We calculated surface energy, mean nearest-neighbour distance, density of states near the Fermi level and work function for 6 films that contain antimony with r2SCAN+rVV10. The unnamed code was used for all runs. The results are listed below.

| crystal | crystal structure | film | surface energy (J/m²) | mean nearest-neighbour distance (Å) | DOS within 0.2 eV of the Fermi level (states/eV per atom) | work function (eV) |
|---|---|---|---|---|---|---|
| ThSb(001) | rock salt | 9.4 Å | 0.8 | 3.093 | 0.57 | 3.260 |
| NiSb2(010) | Pnnm | 9.4 Å | 1.0 | 2.490 | 0.51 | 4.728 |
| In2AuSb3(010) | Imm2 | 20.9 Å | 0.6 | 2.722 | 0.49 | 4.880 |
| Cu3SbTe4(100) | I-42m | 15.1 Å | 0.6 | 2.553 | 0.48 | 5.102 |
| Rb2SbCl6(111) | Fm-3m | 11.7 Å | 0.2 | 2.725 | 0.37 | 5.218 |
| InCu2Sb(11-20) | P-6m2 | 12.6 Å | 1.1 | 2.568 | 0.34 | 4.514 |

Crystals with a higher surface energy mostly have a smaller work function. Compare NiSb2(010) with ThSb(001). The surface energy is 1.0 J/m² for NiSb2(010) and 0.8 J/m² for ThSb(001). The work function is 4.728 eV for NiSb2(010) and 3.260 eV for ThSb(001), so NiSb2(010) has the larger work function despite its higher surface energy. The work function ranges from 3.260 eV for ThSb(001) to 5.218 eV for Rb2SbCl6(111).